### Comparing quasiparticle mass enhancement and maximum instantaneous d-shell moment in crystals that contain nitrogen

The table below collects the quasiparticle mass enhancement and maximum instantaneous d-shell moment for 10 crystals that contain nitrogen, computed with PBEsol+DMFT in w2dynamics 1.1.5 on the bands of Quantum ESPRESSO 7.5. These calculations start from structures relaxed earlier with another method, namely r2SCAN. The calculations assume a paramagnet at 600 K.

| crystal | mass enhancement | max. instantaneous moment of a d shell (μB) |
|---|---|---|
| Ti2CN (Pnnm) | 1.094 | 1.49 |
| ZrHfTiN3 (P3m1) | 1.104 | 1.43 |
| ZrTaNb2N4 (P3m1) | 1.029 | 1.57 |
| ZrTiN2 (P-6m2) | 1.083 | 1.39 |
| V8N (P4_2/mnm) | 1.346 | 1.91 |
| TaNbN2 (Pmma) | 1.039 | 1.57 |
| ZrNb3N4 (I4/mmm) | 1.114 | 1.60 |
| ZrV3N4 (Pm-3m) | 2.217 | 1.94 |
| TiMo3CN3 (P3m1) | 1.161 | 1.70 |
| VW2N3 (R32) | 1.176 | 1.73 |

Nothing in the table has a maximum instantaneous d-shell moment above that of ZrV3N4, 1.94 μB, or below that of ZrTiN2, 1.39 μB. There's a trend here: go to a larger quasiparticle mass enhancement and the maximum instantaneous d-shell moment tends to be larger too. Take ZrHfTiN3 and ZrTaNb2N4, though. The quasiparticle mass enhancement of ZrHfTiN3 is larger, 1.104 to 1.029, but its maximum instantaneous d-shell moment, at 1.43 μB, is smaller than the 1.57 μB of ZrTaNb2N4. On average, the 3 crystals that contain vanadium come to a maximum instantaneous d-shell moment of 1.86 μB, while the remaining crystals average 1.54 μB.